The entries in the table are the mean nearest-neighbour distance and minimum direct gap of 10 crystals of space group R-3m, computed with PBEsol in the unnamed code. No calculation enters the mean atomic mass. It follows from the formula of each crystal.

\begin{tabular}{lrrr}
\hline
crystal & mean atomic mass (u) & mean nearest-neighbour distance (Å) & minimum direct gap (eV) \\
\hline
BaSrTe2 & 120 & 3.360 & 2.0 \\
LuSiO & 73 & 2.253 & 1.0 \\
Ca3Ta2O8 & 47 & 1.943 & 4.1 \\
TlBiTe2 & 167 & 3.188 & 0.2 \\
NaSbTe2 & 100 & 3.100 & 1.0 \\
Mg6SnO7 & 27 & 2.143 & 1.0 \\
InAgO2 & 64 & 2.091 & 1.0 \\
RbLaS2 & 72 & 3.001 & 2.7 \\
Zr4GeO10 & 40 & 2.130 & 2.4 \\
CdCN2 & 38 & 1.514 & 2.4 \\
\hline
\end{tabular}

The largest mean nearest-neighbour distance in the table belongs to BaSrTe2 (3.360 Å), the smallest to CdCN2 (1.514 Å). As a rule, though not always, a crystal with a higher mean atomic mass also has a larger mean nearest-neighbour distance. Ca3Ta2O8 and Mg6SnO7 show that the rule can fail. The mean atomic mass is higher for Ca3Ta2O8 (47 u) than for Mg6SnO7 (27 u), whereas the mean nearest-neighbour distance is smaller for Ca3Ta2O8 (1.943 Å) than for Mg6SnO7 (2.143 Å). With 73 u and 72 u, LuSiO and RbLaS2 are close in mean atomic mass, yet their mean nearest-neighbour distance is 2.253 Å and 3.001 Å respectively.